Calculations with LDA in VASP provided the density and mean nearest-neighbour distance for the 16 crystals of space group Pm-3m in the following table.

```
crystal,density (g/cm³),mean nearest-neighbour distance (Å)
Sc3InC,4.89,2.4154
Th3YN4,10.84,2.5256
ScGa3C,5.70,2.3089
Mn3NiN,8.27,1.9635
Bi,10.62,3.1972
Y3ZnN,5.65,2.5273
Si,2.96,2.5062
TaMo3C4,10.47,2.1723
Mg3ZnO4,4.60,2.0899
Fe4C,8.07,1.9737
Sc3InN,5.23,2.3684
Al4AsN3,4.34,2.2069
LaBi3Se4,8.07,3.0304
Sr3SbN,5.03,2.7533
Ni4N,8.57,1.9705
Al8NiAg7,7.09,2.6411
```

The density and the mean nearest-neighbour distance show no clear relation in this table. Among these crystals, the largest mean nearest-neighbour distance belongs to Bi, at 3.1972 Å, and the smallest to Mn3NiN, at 1.9635 Å.